**Crystals that contain oxygen: mean nearest-neighbour distance and minimum direct gap**

Calculations with Quantum ESPRESSO 7.5 at the RPBE level furnish the mean nearest-neighbour distance and minimum direct gap of the 7 crystals that contain oxygen collected in the following table. It should be borne in mind that the mean atomic mass follows from the formula rather than from the calculations.

```
crystal	mean nearest-neighbour distance (Å)	minimum direct gap (eV)	mean atomic mass (u)
ZrHfO4 (I-4m2)	2.0910	4.292	55.62
SrHfO3 (cubic perovskite)	2.2570	4.185	62.82
La2O3 (P-3m1)	2.4618	4.109	65.16
ZrTiO4 (I-4m2)	2.0107	2.476	33.85
HfTiPb2O6 (P4/mmm)	2.1756	1.747	73.68
Bi2O3 (P-3m1)	2.4247	1.690	93.19
ZnO (P4_2/mnm)	1.9966	0.994	40.69
```

There is a general tendency for the mean atomic mass to be higher in those crystals whose mean nearest-neighbour distance is larger. Compare SrHfO3 with HfTiPb2O6: the mean nearest-neighbour distance is larger for SrHfO3 (2.2570 Å, against 2.1756 Å), whereas the mean atomic mass is lower (62.82 u, against 73.68 u). The extremes of mean nearest-neighbour distance are found in La2O3 (2.4618 Å) and ZnO (1.9966 Å).